Calculations with PBEsol+D3(BJ)+ATM in GPAW 26.7.0 gave the density and volume per atom of 14 crystals with the hcp structure, which are collected in the table.

```
crystal  density (g/cm³)  volume per atom (Å³)
Ir                 22.98                 13.89
Pt                 21.84                 14.83
Au                 19.38                 16.88
Ta                 16.99                 17.69
Hf                 14.04                 21.11
Ru                 12.85                 13.06
Rh                 12.71                 13.44
Pd                 12.36                 14.30
Pb                 12.17                 28.27
Cu                  9.51                 11.10
Sb                  8.12                 24.89
In                  7.76                 24.56
Ti                  4.97                 16.00
Al                  2.84                 15.79
```

No clear connection between the volume per atom and the density is apparent in these data. The relation used throughout is that density is the mean atomic mass, in u, divided by the volume per atom, in Å³, times 1.6605 for a result in g/cm³. Of all entries, Pb has the largest volume per atom (28.27 Å³) and Cu the smallest (11.10 Å³).